## Effective electron mass, effective hole mass and band gap of crystals of four elements

The table below lists the effective electron mass, effective hole mass and band gap of 8 crystals of four elements, calculated with LDA in GPAW 26.7.0 with local orbitals. The crystal structures used here had been relaxed beforehand with r2SCAN.

\begin{tabular}{lrrrr}
\hline
crystal & structure & electron mass (mₑ) & hole mass (mₑ) & band gap (eV) \\
\hline
Cd5HgSeS5 & Cm & 0.06 & 0.2 & 0.441 \\
MgCd5SeS5 & Cm & 0.12 & 0.3 & 1.005 \\
BeCd5SeS5 & Cm & 0.13 & 0.3 & 0.969 \\
MgBeGe2As4 & I-4 & 0.19 & 0.1 & 0.481 \\
ZrTiSn2O6 & P4/mmm & 0.25 & 0.4 & 1.529 \\
Al2GaIn5Te8 & C2 & 0.33 & 0.3 & 0.312 \\
MgBeSi2As4 & I-4 & 0.42 & 0.3 & 1.159 \\
WSi2GeO8 & P3m1 & 1.86 & 2.5 & 2.503 \\
\hline
\end{tabular}

Crystals with a larger band gap tend to have a larger effective hole mass as well, though the trend is not strict. Compare MgBeGe2As4 with Al2GaIn5Te8. The former has the larger band gap, 0.481 eV against 0.312 eV, but its effective hole mass is smaller, 0.1 mₑ against 0.3 mₑ. The effective hole mass ranges from 0.1 mₑ for MgBeGe2As4 to 2.5 mₑ for WSi2GeO8.